**Density, volume per atom and band gap of crystals of space group I4_1md**

Using PBEsol in CP2K, we calculated the density, volume per atom and band gap of 7 crystals of space group I4_1md, and the results are listed below. Unlike the other columns, the mean atomic mass comes straight from the formula rather than from the calculations.

```
crystal	density (g/cm³)	volume per atom (Å³)	band gap (eV)	mean atomic mass (u)
LaAgSeO	7.128	19.90	0.54	85
TaP	11.326	15.54	0.00	106
LaIrGe	9.879	22.62	0.00	135
NbAs	7.947	17.53	0.00	84
HfTiO4	7.096	11.32	2.33	48
ZrTiO4	4.837	11.62	2.30	34
TaAlO4	7.299	10.31	2.62	45
```

There is a general tendency for the band gap to be smaller in crystals whose volume per atom is larger. Exceptions exist. For LaAgSeO, the volume per atom is 19.90 Å³ and the band gap 0.54 eV, for TaP they are 15.54 Å³ and 0.00 eV, so the volume per atom of LaAgSeO is larger while its band gap is larger. Of the crystals listed, 4 contain oxygen. Their mean band gap is 1.95 eV, while the others have a mean of 0.00 eV.